For 9 crystals that contain tellurium, the densities of states near the Fermi level were calculated with PBE, using CP2K. The values are collected below. Unlike the other columns, the mean atomic mass comes from the formula, not from the calculations.

| crystal | structure | mean atomic mass (u) | DOS within 0.2 eV of the Fermi level (states/eV per atom) |
|---|---|---|---|
| LaCeTa2Te2 | P4mm | 149.35 | 1.554 |
| Fe2TeSe | P-6m2 | 79.57 | 0.994 |
| Ti3Te4 | C2/m | 93.43 | 0.908 |
| LaScTe | P4/nmm | 103.82 | 0.846 |
| Hg4Te2SeS | P4/mmm | 146.07 | 0.568 |
| CoCu2SiTe4 | I-42m | 90.56 | 0.476 |
| ZrTe | NiAs type | 109.41 | 0.410 |
| Ba2ZrHfTe6 | P-3m1 | 131.00 | 0.362 |
| Cd2TeO | P3m1 | 92.10 | 0.253 |

The densities of states near the Fermi level do not follow the mean atomic masses in any clear way in these data. Of the crystals in the table, LaCeTa2Te2 has the highest density of states near the Fermi level, 1.554 states/eV per atom, and Cd2TeO the lowest, 0.253 states/eV per atom. A similar mean atomic mass does not mean a similar density of states near the Fermi level: Ti3Te4 and Cd2TeO have mean atomic masses of 93.43 u and 92.10 u but densities of states near the Fermi level of 0.908 states/eV per atom and 0.253 states/eV per atom.